# Maximum zone-centre phonon frequency without LO shift, elastic constant C33, elastic constant C12 and elastic constant C44 for a set of crystals of space group P-4m2

For 7 crystals of space group P-4m2, the maximum zone-centre phonon frequency without LO shift, elastic constant C33, elastic constant C12 and elastic constant C44 were calculated with PBEsol using CP2K. The results are given in the table.

| crystal | max. phonon at Γ, no LO shift (cm⁻¹) | C33 (GPa) | C12 (GPa) | C44 (GPa) |
|---|---|---|---|---|
| SiPb3 | 263 | 42.96 | 26 | 8.0 |
| Ge2SnPb | 202 | 60.89 | 19 | 28.6 |
| In2AsP | 293 | 84.72 | 28 | 37.5 |
| Al2SbAs | 353 | 88.62 | 24 | 41.4 |
| Si3Sn | 449 | 117.54 | 25 | 55.5 |
| Si3Ge | 484 | 141.55 | 28 | 70.0 |
| YGaN2 | 600 | 168.69 | 69 | 27.4 |

With some exceptions, the crystals with a higher maximum zone-centre phonon frequency without LO shift are also those with a higher elastic constant C12. An exception is Al2SbAs: its maximum zone-centre phonon frequency without LO shift is higher than that of SiPb3 (353 cm⁻¹ against 263 cm⁻¹), yet its elastic constant C12 is lower (24 GPa against 26 GPa). Of the crystals in the table, YGaN2 has the highest elastic constant C12 (69 GPa) and Ge2SnPb the lowest elastic constant C12 (19 GPa).